**Crystals of space group P-3m1, calculated effective electron mass and band gap**

Entries: 12 crystals of space group P-3m1. For each, effective electron mass and band gap as calculated with LDA (GPAW). Input structures: relaxed with PBE+D3(BJ).

| crystal | electron mass (mₑ) | band gap (eV) |
|---|---|---|
| In2SeS | 0.08 | 0.37 |
| Sn3PbI8 | 0.27 | 1.64 |
| SnPb3I8 | 0.28 | 1.85 |
| Mg4H2O5 | 0.40 | 4.33 |
| HfSn4S10 | 0.47 | 0.86 |
| ZrHf3S8 | 0.52 | 0.59 |
| ZrSn4S10 | 0.54 | 0.75 |
| Mo2TeSe3 | 0.66 | 0.39 |
| CdB2I8 | 0.74 | 0.54 |
| TiSn2S6 | 0.86 | 0.30 |
| Y2SeS2 | 0.89 | 1.34 |
| Pd3P2S8 | 1.03 | 1.34 |

Of all entries, Pd3P2S8 has the largest effective electron mass and In2SeS the smallest (1.03 mₑ and 0.08 mₑ). The table gives no clear link between effective electron mass and band gap.